### Table of surface energy and mean nearest-neighbour distance for films that contain silver

For 17 films that contain silver, we worked out the surface energy and mean nearest-neighbour distance. The method was PET-OMat-S, and the program was UPET 0.3.1. The table shows the values.

```
crystal         crystal structure    film  surface energy (J/m²)  mean nearest-neighbour distance (Å)
InAgSn(010)                    Cm   6.4 Å                   0.42                                 2.99
InAg3(100)                 I4/mmm   8.4 Å                   0.77                                 2.91
Ag2Au(10-11)            CdI2 type   7.2 Å                   0.70                                 2.91
CdAg2(001)                   Immm   9.0 Å                   0.82                                 2.89
CsAgCl2(001)                 Cmcm   8.3 Å                   0.11                                 2.81
SrAgAs(11-20)            P6_3/mmc   8.9 Å                   0.73                                 2.78
AgPd3(100)                 I4/mmm   5.8 Å                   1.37                                 2.77
Li3Ag(110)                  Fm-3m   4.5 Å                   0.53                                 2.72
ZnInAgTe3(010)                 Cm   8.9 Å                   0.20                                 2.70
Ag4TeSe5(110)                I4/m  12.3 Å                   0.29                                 2.68
Al3NiAg2(110)              P4/mmm   6.3 Å                   1.00                                 2.64
NiCuAgSn(110)               F-43m   4.4 Å                   0.81                                 2.63
Cu2Ag(10-10)                P-3m1   4.7 Å                   1.15                                 2.52
Al2NiAg(010)                 C2/m   5.7 Å                   1.21                                 2.50
InAgSe2(11-20)               R-3m   7.9 Å                   0.09                                 2.49
CoCu2Ag(11-20)               P3m1   3.9 Å                   1.38                                 2.46
CoAgAs4(010)               P2_1/c   9.0 Å                   0.47                                 2.35
```

We see no clear link between the surface energy and the mean nearest-neighbour distance here. The highest surface energy belongs to CoCu2Ag(11-20), with 1.38 J/m². The lowest surface energy belongs to InAgSe2(11-20), with 0.09 J/m². Of the crystals in the table, 3 contain copper. On average, their surface energy is 1.11 J/m². For the remaining ones it is 0.62 J/m².